This table contains the density of states near the Fermi level, change in volume per atom and distance to the site's neighbours of 11 point defects in crystals that contain niobium. All values were obtained from calculations with PBE in VASP.

| crystal | crystal structure | defect | DOS within 0.4 eV of the Fermi level (states/eV per atom) | change in volume (%) | mean distance to neighbours (Å) |
|---|---|---|---|---|---|
| HfNbO4 | P-4m2 | Si-doped, cell of 24 atoms | 0.41 | -2.31 | 1.695 |
| ZrNb3Si2C6 | P3m1 | 4.17% N | 0.30 | -0.52 | 1.807 |
| NbN | WC type | 5.56% Ta | 0.12 | 0.01 | 2.225 |
| NbAl3Pt2 | Pmc2_1 | 12.5% Pd | 0.46 | 0.04 | 2.764 |
| TiNbN2 | Pmm2 | 6.25% C | 0.60 | 0.46 | 2.209 |
| NbCo3 | P4/mmm | 4.17% Pt, −2% biaxial strain in the (001) plane | 1.03 | 0.70 | 2.602 |
| TaNbVN3 | P3m1 | 16.7% O | 0.27 | 1.11 | 2.239 |
| NbC | rock salt | 6.25% Sn | 0.38 | 1.27 | 2.277 |
| HfNb2CN2 | P-3m1 | 25% Zr | 0.34 | 2.25 | 2.320 |
| NbSiC2 | P6_3mc | P-doped, cell of 32 atoms | 0.39 | 2.96 | 2.278 |
| NbW2Mo2 | I4mm | 25% Pb | 0.76 | 4.88 | 2.905 |

A tendency can be observed for the change in volume per atom to be larger in crystals whose distance to the site's neighbours is larger, though not without exceptions. NbAl3Pt2 with 12.5% Pd departs from this tendency: its distance to the site's neighbours is larger than that of NbC with 6.25% Sn (2.764 Å against 2.277 Å), yet its change in volume per atom is smaller (0.04 % against 1.27 %). The largest change in volume per atom in the table belongs to NbW2Mo2 with 25% Pb, at 4.88 %, while the smallest is that of Si-doped HfNbO4, at -2.31 %.